Outward shift of the neighbours, maximum gap near the Fermi level and defect formation energy of point defects in crystals that contain lead

Below are 10 point defects in crystals that contain lead. For each, the outward shift of the neighbours, maximum gap near the Fermi level and defect formation energy are given. The values come from r2SCAN+rVV10 calculations in the unnamed code.

| crystal | crystal structure | defect | mean outward shift of neighbours (Å) | max. gap near the Fermi level (eV) | defect formation energy (eV) |
|---|---|---|---|---|---|
| ScNbPb2O6 | Amm2 | Pb vacancy, cell of 29 atoms | 0.2 | 1.89 | 4.7 |
| MgPbTeSe | R3m | Te-on-Mg antisite, cell of 28 atoms | 0.2 | 0.66 | 3.4 |
| CaTi2PbO6 | P4mm | Ca-on-Ti antisite (site 2 of 2), cell of 40 atoms | 0.2 | 2.26 | 7.4 |
| Pb7TeSeS5 | R3m | Pb vacancy (site 4 of 7), cell of 41 atoms | 0.1 | 0.75 | 2.5 |
| BaTi2PbO6 | Imm2 | O vacancy (site 3 of 3), cell of 29 atoms | 0.1 | 1.94 | 5.8 |
| PbS | rock salt | S-on-Pb antisite, cell of 32 atoms | 0.0 | 0.21 | 1.6 |
| ZrTiPb2O6 | P4mm | Pb vacancy, cell of 29 atoms | 0.0 | 1.72 | 4.7 |
| CdPbPF | P4/nmm | Cd-on-Pb antisite, cell of 32 atoms | −0.1 | 0.74 | 0.7 |
| PbSnS2 | Amm2 | S vacancy (5-fold site), cell of 23 atoms | −0.1 | 0.50 | 2.5 |
| SnPb5Te4S2 | Pm | S-on-Te antisite (site 1 of 4), cell of 24 atoms | −0.1 | 0.52 | −0.3 |

There is a positive tendency. Where the maximum gap near the Fermi level is larger, the defect formation energy is mostly higher too. Not every pair fits. For the Cd-on-Pb antisite in CdPbPF the maximum gap near the Fermi level is 0.74 eV and the defect formation energy is 0.7 eV. For the S vacancy in PbSnS2 they are 0.50 eV and 2.5 eV. The defect formation energy of the Cd-on-Pb antisite in CdPbPF is lower, although its maximum gap near the Fermi level is larger. The tendency also fails for the S-on-Te antisite in SnPb5Te4S2 compared with the S-on-Pb antisite in PbS. The S-on-Te antisite in SnPb5Te4S2 has the larger maximum gap near the Fermi level (0.52 eV against 0.21 eV). Its defect formation energy is nevertheless lower (−0.3 eV against 1.6 eV). The Ca-on-Ti antisite in CaTi2PbO6 has the largest maximum gap near the Fermi level in the table, 2.26 eV. The S-on-Pb antisite in PbS has the smallest maximum gap near the Fermi level, 0.21 eV.